For 10 crystals of four elements, the effective electron mass, minimum direct gap and effective hole mass were calculated with PBE+D3(BJ), using CP2K, and are collected in the table below. All crystal structures had first been relaxed with PBE, and the calculations start from these. Of the listed quantities, the mean atomic mass is the one that does not depend on the calculations, since the formula determines it.

| crystal | electron mass (mₑ) | minimum direct gap (eV) | mean atomic mass (u) | hole mass (mₑ) |
|---|---|---|---|---|
| SrSn2PbO6 (Amm2) | 0.523 | 1.95 | 62.8 | 1.100 |
| B4Sb2AsP (P-42m) | 0.314 | 0.90 | 49.1 | 0.266 |
| Ca2MgZn3O6 (R3) | 0.255 | 1.72 | 33.0 | 2.739 |
| GaIn2BiSe6 (R3) | 0.239 | 0.90 | 98.2 | 0.565 |
| SiGe2SnO8 (Pmmm) | 0.218 | 1.33 | 35.0 | 1.452 |
| Cs2Zn3SeN2 (P6/mmm) | 0.217 | 0.31 | 71.1 | 0.550 |
| MgZn4CdO6 (Cm) | 0.153 | 0.74 | 41.2 | 0.475 |
| Al4Sb2AsP (P-42m) | 0.140 | 0.65 | 57.2 | 0.202 |
| MgZn2CdTe4 (Cm) | 0.088 | 1.06 | 97.2 | 0.206 |
| AlGaCu2Te4 (I-4) | 0.049 | 0.40 | 91.8 | 0.126 |

On the whole, the effective hole mass and the effective electron mass rise together: where the effective hole mass is larger, the effective electron mass is mostly larger too. Compare SiGe2SnO8 with B4Sb2AsP: the effective hole mass is larger for SiGe2SnO8 (1.452 mₑ) than for B4Sb2AsP (0.266 mₑ), while the effective electron mass of SiGe2SnO8 (0.218 mₑ) is smaller than that of B4Sb2AsP (0.314 mₑ). This is an exception to the tendency. The tendency is broken once more by Ca2MgZn3O6 and SrSn2PbO6. For Ca2MgZn3O6 we find an effective hole mass of 2.739 mₑ, and for SrSn2PbO6 one of 1.100 mₑ, so Ca2MgZn3O6 has the larger effective hole mass. Its effective electron mass, however, is 0.255 mₑ and therefore smaller than the 0.523 mₑ found for SrSn2PbO6. No crystal in the table has an effective electron mass above that of SrSn2PbO6, which is 0.523 mₑ, and none has one below that of AlGaCu2Te4, which is 0.049 mₑ.